**Substitution energy and distance to the site's neighbours of nitrogen-doped crystals that contain carbon: calculated values**

The substitution energy and distance to the site's neighbours of 8 nitrogen-doped crystals that contain carbon were obtained from r2SCAN calculations performed with VASP and are collected in the table.

| crystal | crystal structure | defect | substitution energy (eV) | mean distance to neighbours (Å) |
|---|---|---|---|---|
| Cr23C6 | Fm-3m | N-doped, cell of 29 atoms | -0.3 | 2.08 |
| NbSiC2 | P6_3mc | N-doped, cell of 32 atoms | -1.0 | 2.00 |
| ZrNb3Si2C6 | P3m1 | N-doped, cell of 36 atoms | -1.1 | 2.00 |
| VC | rock salt | N-doped, cell of 32 atoms | -1.3 | 2.13 |
| Hf2TlC | P6_3/mmc | N-doped, cell of 32 atoms | -1.5 | 2.26 |
| WSiC2 | R3m | N-doped, cell of 28 atoms | -1.7 | 1.99 |
| HfTiC2 | R-3m | N-doped, cell of 28 atoms | -2.3 | 2.25 |
| TiSiC2 | R3m | N-doped, cell of 28 atoms | -2.4 | 1.95 |

From the values obtained, no clear connection between the distance to the site's neighbours and the substitution energy is found. The extremes of the distance to the site's neighbours are given by N-doped Hf2TlC with 2.26 Å at the upper end and by N-doped TiSiC2 with 1.95 Å at the lower end. When the crystals are divided according to whether they contain silicon, mean distances to the site's neighbours of 1.98 Å (for the 4 that do) and 2.18 Å (for the others) are found.